# Crystals that contain aluminium: band gap on the k-point mesh, net spin moment per atom and volume per atom

Given: the band gap on the k-point mesh, net spin moment per atom and volume per atom of 8 crystals that contain aluminium, as calculated with PBE+U in VASP. Gaps under 0.1 eV are given as zero.

```json
[
  {"crystal": "CrAlNiO4", "structure": "Imma", "gap on the k-point mesh (eV)": 3.37, "net moment per atom (μB)": 0.00, "volume per atom (Å³)": 10.2},
  {"crystal": "Ca2Al3NiO8", "structure": "P2_1", "gap on the k-point mesh (eV)": 2.07, "net moment per atom (μB)": 0.21, "volume per atom (Å³)": 13.4},
  {"crystal": "VMnAlO4", "structure": "Imma", "gap on the k-point mesh (eV)": 1.93, "net moment per atom (μB)": 0.00, "volume per atom (Å³)": 10.9},
  {"crystal": "CrAlCd4O7", "structure": "P6_3/mmc", "gap on the k-point mesh (eV)": 0.12, "net moment per atom (μB)": 0.23, "volume per atom (Å³)": 13.9},
  {"crystal": "EuAl8Cu4", "structure": "I4/mmm", "gap on the k-point mesh (eV)": 0.00, "net moment per atom (μB)": 0.54, "volume per atom (Å³)": 15.8},
  {"crystal": "Gd8Al3Co", "structure": "P6_3mc", "gap on the k-point mesh (eV)": 0.00, "net moment per atom (μB)": 4.84, "volume per atom (Å³)": 26.8},
  {"crystal": "Eu10Zn3AlRu6", "structure": "R3", "gap on the k-point mesh (eV)": 0.00, "net moment per atom (μB)": 3.49, "volume per atom (Å³)": 25.2},
  {"crystal": "Gd5Al2Ru3", "structure": "I2_13", "gap on the k-point mesh (eV)": 0.00, "net moment per atom (μB)": 3.60, "volume per atom (Å³)": 23.0}
]
```

Crystals with a larger volume per atom mostly have a smaller band gap on the k-point mesh. Compare Ca2Al3NiO8 and VMnAlO4: Ca2Al3NiO8 has the larger volume per atom (13.4 Å³, 10.9 Å³), but the larger band gap on the k-point mesh (2.07 eV, 1.93 eV). Those that contain oxygen, 4 in all, average 1.87 eV in band gap on the k-point mesh. The remaining crystals average 0.00 eV.